## Films that contain carbon: work function and mean nearest-neighbour distance

The following table contains calculated values: the work function and mean nearest-neighbour distance of 7 films that contain carbon, obtained with r2SCAN+D3(BJ) in the unnamed code.

```
crystal,crystal structure,film,work function (eV),mean nearest-neighbour distance (Å)
TaNbC2(110),P4/mmm,4.5 Å,3.25,2.137
HfTaNbC3(010),Imm2,11.2 Å,3.34,2.186
Mg3RuC4(100),Immm,6.8 Å,3.46,1.787
TiV2C2(11-20),R-3m,10.3 Å,3.49,1.980
TaC(110),rock salt,7.8 Å,3.92,2.140
SiC(100),C2/m,5.0 Å,4.49,1.684
CdCN2(10-10),R-3m,5.1 Å,4.80,1.452
```

The mean nearest-neighbour distance and the work function tend to move in opposite directions: where the mean nearest-neighbour distance is larger, the work function is usually smaller. An exception is TaC(110). Its mean nearest-neighbour distance of 2.140 Å exceeds the 1.787 Å of Mg3RuC4(100), but its work function, 3.92 eV, is larger than that of Mg3RuC4(100), 3.46 eV.